Calculated defect formation energy and density of states near the Fermi level of oxygen vacancies in crystals that contain oxygen

The defect formation energy and density of states near the Fermi level given here for 7 oxygen vacancies in crystals that contain oxygen are results of PBE calculations run in VASP.

```
crystal,crystal structure,defect,defect formation energy (eV),DOS within 0.4 eV of the Fermi level (states/eV per atom)
HfWO5,Pm,"O vacancy (site 3 of 5), cell of 27 atoms",4.340,0.175
La2CuO4,Cmce,"O vacancy (5-fold site), cell of 27 atoms",4.082,0.110
Zn5CoO6,Cm,"O vacancy (site 2 of 6), cell of 35 atoms",3.562,0.117
TiIrO4,Cmmm,"O vacancy (next to 2 Ir and 1 Ti), cell of 23 atoms",3.453,0.447
IrRuMo2O8,Cmmm,"O vacancy (next to 1 Ir, 1 Mo and 1 Ru), cell of 23 atoms",3.265,0.472
RhIr3O8,P2/m,"O vacancy (site 2 of 4), cell of 23 atoms",3.066,0.541
Sr2Co2O5,P4/mmm,"O vacancy (next to 2 Co), cell of 35 atoms",2.264,0.566
```

Among these crystals, the defect formation energy is highest for the O vacancy in HfWO5 (4.340 eV) and lowest for the O vacancy in Sr2Co2O5 (2.264 eV). In general, the defect formation energy is lower where the density of states near the Fermi level is higher. The O vacancy in HfWO5 has a higher density of states near the Fermi level than the O vacancy in La2CuO4, 0.175 states/eV per atom against 0.110 states/eV per atom. Its defect formation energy is nevertheless higher, 4.340 eV against 4.082 eV. Only neutral defects are included. Atoms added or removed are exchanged with the pure elements.